Density of states near the Fermi level and maximum atomic spin moment of films that contain iron

Take 11 films that contain iron. Their density of states near the Fermi level and maximum atomic spin moment were worked out with LDA in FLEUR MaX-R8.1, and that is what the table shows. All crystal structures had been relaxed with PBEsol before these calculations were run.

```
crystal,crystal structure,film,DOS within 0.2 eV of the Fermi level (states/eV per atom),max. spin moment of an atom (μB)
FeB4(010),Pnnm,13.2 Å,0.23,0.3
FeB(001),Cmcm,8.9 Å,0.84,1.6
FePd(11-20),R-3m,8.0 Å,0.90,3.0
V2MnFe(110),P4/mmm,4.0 Å,1.11,0.0
FeRu2Sn(110),Heusler,8.7 Å,1.14,2.8
FeNi(11-20),WC type,7.4 Å,1.17,2.9
FeCo2(11-20),P-3m1,6.2 Å,1.28,2.8
Fe3Ni(111),Cu3Au type,4.0 Å,1.38,2.6
Fe3Pt(111),Cu3Au type,10.6 Å,1.43,2.7
FeCoRu(010),–,"8 Å, Ru at the surface",1.45,2.2
MnFe(110),CsCl type,5.9 Å,1.74,1.7
```

If you run down the column, FePd(11-20) has the largest maximum atomic spin moment at 3.0 μB, and V2MnFe(110) has the smallest at 0.0 μB. Knowing the maximum atomic spin moment of a crystal here doesn't tell you much about its density of states near the Fermi level, since the two aren't related in any obvious way.